Band gap and ionisation energy, calculated for films that contain nitrogen

This brief covers 11 films that contain nitrogen. Their band gap and ionisation energy were calculated with PBEsol, run in Quantum ESPRESSO. All structures were relaxed with PBE before these calculations.

| crystal | crystal structure | film | band gap (eV) | ionisation energy (eV) |
|---|---|---|---|---|
| Al2PN(11-20) | P3m1 | 7.0 Å | 1.47 | 5.34 |
| BN(110) | zinc blende | 11.5 Å | 2.39 | 6.70 |
| B2PN(11-20) | R3m | 7.3 Å | 0.15 | 5.07 |
| Si3N4(0001) | P6_3/m | 7.3 Å | 1.86 | 5.81 |
| LiNO2(010) | Imm2 | 12.9 Å | 1.86 | 7.00 |
| LaNO4(110) | I4_1/amd | 10.0 Å | 3.10 | 6.10 |
| AlGaAsN(11-20) | R3m | 7.1 Å | 0.75 | 4.89 |
| GaInN2(010) | Pmc2_1 | 11.8 Å | 0.48 | 5.19 |
| Ge15As2N18(0001) | – | 8 Å, As at the surface | 0.89 | 5.55 |
| Ge15Sb2N18(0001) | – | 8 Å, Sb at the surface | 0.70 | 5.17 |
| AlBN2(11-20) | R3m | 7.2 Å | 1.74 | 4.90 |

On the whole, the band gap rises with the ionisation energy. For GaInN2(010) and AlBN2(11-20) the order is different: GaInN2(010) has the higher ionisation energy (5.19 eV versus 4.90 eV), while its band gap (0.48 eV) is smaller than that of AlBN2(11-20) (1.74 eV). The band gap of LaNO4(110) is the largest in the table, at 3.10 eV, and that of B2PN(11-20) the smallest, at 0.15 eV.